This entry records calculated band gap and maximum atomic spin moment for 15 films with (11-20) faces. All values were obtained with HSE06 as implemented in VASP. The geometries were not relaxed in these calculations but taken from an earlier relaxation with PBEsol.

```
crystal	crystal structure	film	band gap (eV)	max. spin moment of an atom (μB)
KGdS2(11-20)	R-3m	6.1 Å	2.50	6.9
Gd2O3(11-20)	–	7 Å, Gd at the surface	3.65	6.8
LaGdO3(11-20)	–	7 Å, La at the surface	3.56	6.8
GdGaO3(11-20)	–	7 Å, Ga at the surface	3.15	6.8
GdScO3(11-20)	–	7 Å, Sc at the surface	4.14	6.8
MnTe(11-20)	wurtzite	4.4 Å	2.47	4.6
MnCdTe2(11-20)	P3m1	9.0 Å	2.14	4.5
MnHgTeSe(11-20)	P3m1	8.8 Å	1.32	4.5
CrTe(11-20)	NiAs type	10.1 Å	0.00	3.9
Cr2SbTe(11-20)	P-6m2	6.0 Å	0.00	3.9
CrAgTe2(11-20)	P-3m1	6.3 Å	0.00	3.7
VSe(11-20)	–	7 Å, Se at the surface	0.00	2.5
CsTmS2(11-20)	R-3m	4.0 Å	3.50	2.0
Cs2TiPCl(11-20)	P-6m2	6.4 Å	1.35	0.8
YTiC(11-20)	–	7 Å, Ti at the surface	0.00	0.8
```

On the whole, the maximum atomic spin moment is larger where the band gap is larger, though the tendency is not strict. Comparing CsTmS2(11-20) with MnHgTeSe(11-20) gives a counterexample. The band gap is larger for CsTmS2(11-20) (3.50 eV against 1.32 eV), while the maximum atomic spin moment is smaller (2.0 μB against 4.5 μB). For LaGdO3(11-20) and CsTmS2(11-20) the band gap is 3.56 eV and 3.50 eV, nearly equal, whereas the maximum atomic spin moment is clearly different, 6.8 μB and 2.0 μB. Of the crystals in the table, 5 contain gadolinium. Their mean maximum atomic spin moment is 6.8 μB, while that of the other crystals is 3.1 μB.